Computed mean nearest-neighbour distance and work function for films that contain gold

This table gives the mean nearest-neighbour distance and work function of 9 films that contain gold. All values were calculated with PBEsol using VASP.

| crystal | crystal structure | film | mean nearest-neighbour distance (Å) | work function (eV) |
|---|---|---|---|---|
| CdAuSn8(010) | C222 | 11.8 Å | 2.845 | 4.04 |
| AuSn3(110) | P4/mmm | 6.3 Å | 2.751 | 4.19 |
| InAu2SnBi2(11-20) | R3m | 7.1 Å | 2.844 | 4.28 |
| Cd3Au3Ge2Sn4(10-10) | – | 12 Å, Ge at the surface | 2.741 | 4.34 |
| CdAu(11-20) | R-3m | 10.5 Å | 2.840 | 4.35 |
| Ag3Au(11-20) | R-3m | 7.2 Å | 2.786 | 4.44 |
| CuAu3Sn4(100) | C2/m | 10.8 Å | 2.640 | 4.60 |
| TlAuP2(11-20) | R3m | 4.0 Å | 2.364 | 5.04 |
| AuPd2(001) | Cmcm | 9.9 Å | 2.749 | 5.37 |

Looking at the work functions and mean nearest-neighbour distances together, a larger work function is mostly accompanied by a smaller mean nearest-neighbour distance. For CdAu(11-20) and AuSn3(110), the trend is reversed: CdAu(11-20) has the larger work function of the two (4.35 eV and 4.19 eV), but the mean nearest-neighbour distance of CdAu(11-20) (2.840 Å) is larger than that of AuSn3(110) (2.751 Å). Of the crystals in the table, CdAuSn8(010) has the largest mean nearest-neighbour distance (2.845 Å) and TlAuP2(11-20) the smallest (2.364 Å).